For 6 crystals that contain lutetium, the minimum direct gaps given here were calculated with PBEsol, using FLEUR MaX-R8.1. All structures used here were previously relaxed with HSE06. The mean atomic mass in the table is not a result of the calculations but follows directly from the chemical formula.

```
crystal                    mean atomic mass (u)  minimum direct gap (eV)
LuGaO3 (cubic perovskite)                 58.54                    3.781
Lu2CdSiO6 (R-3)                           58.64                    3.622
Lu2ScAlO6 (C2/m)                          51.79                    3.828
LaLuAl2O6 (P4/mmm)                        46.38                    3.620
LuMgNO (P4/mmm)                           57.32                    0.815
LaLuAl2O6 (P-3m1)                         46.38                    3.635
```

The minimum direct gap ranges from 0.815 eV for LuMgNO to 3.828 eV for Lu2ScAlO6. Comparing the mean atomic mass with the minimum direct gap across the table reveals no evident trend.